Here you find 6 crystals that contain barium. For each of them, the minimum optical phonon frequency, mean nearest-neighbour distance, maximum zone-centre phonon frequency without LO shift and band gap were calculated with LDA in GPAW, and the table shows the results.

```
crystal          structure  min. optical phonon at Γ (cm⁻¹)  mean nearest-neighbour distance (Å)  max. phonon at Γ, no LO shift (cm⁻¹)  band gap (eV)
BaZrO3    cubic perovskite                            100.8                               2.2416                                491.78          3.167
BaSi2               P4_332                             56.3                               2.7202                                372.34          0.000
BaAl4               I4/mmm                             79.2                               2.8155                                344.81          0.000
BaSnS2                R-3m                             41.3                               2.9739                                235.93          1.150
BaGe2            CdI2 type                            107.2                               2.7982                                216.76          0.000
BaCa2Sb2             P-3m1                             73.5                               3.1711                                189.74          1.054
```

The mean nearest-neighbour distance ranges from 2.2416 Å for BaZrO3 to 3.1711 Å for BaCa2Sb2. Crystals with a higher maximum zone-centre phonon frequency without LO shift tend to have a smaller mean nearest-neighbour distance. Not every pair fits. Take BaAl4 (maximum zone-centre phonon frequency without LO shift 344.81 cm⁻¹, mean nearest-neighbour distance 2.8155 Å) and BaGe2 (maximum zone-centre phonon frequency without LO shift 216.76 cm⁻¹, mean nearest-neighbour distance 2.7982 Å): BaAl4 has the higher maximum zone-centre phonon frequency without LO shift, yet its mean nearest-neighbour distance is larger.